Calculations with PBEsol in VASP 6.6.1 provided the band gap, refractive index and formation energy of the 7 crystals that contain hafnium collected in the following table.

| crystal | band gap (eV) | long-wavelength refractive index | formation energy (eV/atom) |
|---|---|---|---|
| HfBN2Cl (I-4m2) | 2.9 | 2.5 | -1.26 |
| Hf5GeN8 (Pm) | 1.3 | 2.6 | -1.37 |
| Hf2CO6 (C222) | 4.4 | 1.7 | -2.55 |
| HfSnO4 (Pnc2) | 3.0 | 2.2 | -2.69 |
| HfTi2GeO8 (P2) | 2.8 | 2.3 | -2.90 |
| HfTi3O8 (Immm) | 2.0 | 2.7 | -3.25 |
| ZrHf3O8 (P-43m) | 4.2 | 2.3 | -3.61 |

A larger band gap is, for the most part, accompanied by a lower refractive index. HfBN2Cl and HfTi2GeO8 do not follow the tendency. The band gap is 2.9 eV for HfBN2Cl and 2.8 eV for HfTi2GeO8, so larger for HfBN2Cl, while the refractive index of HfBN2Cl (2.5) is higher than that of HfTi2GeO8 (2.3). Among the crystals in the table, HfTi3O8 has the highest refractive index, at 2.7, and Hf2CO6 has the lowest refractive index, at 1.7.

The band gaps given by PBEsol are typically lower than those found by measurement.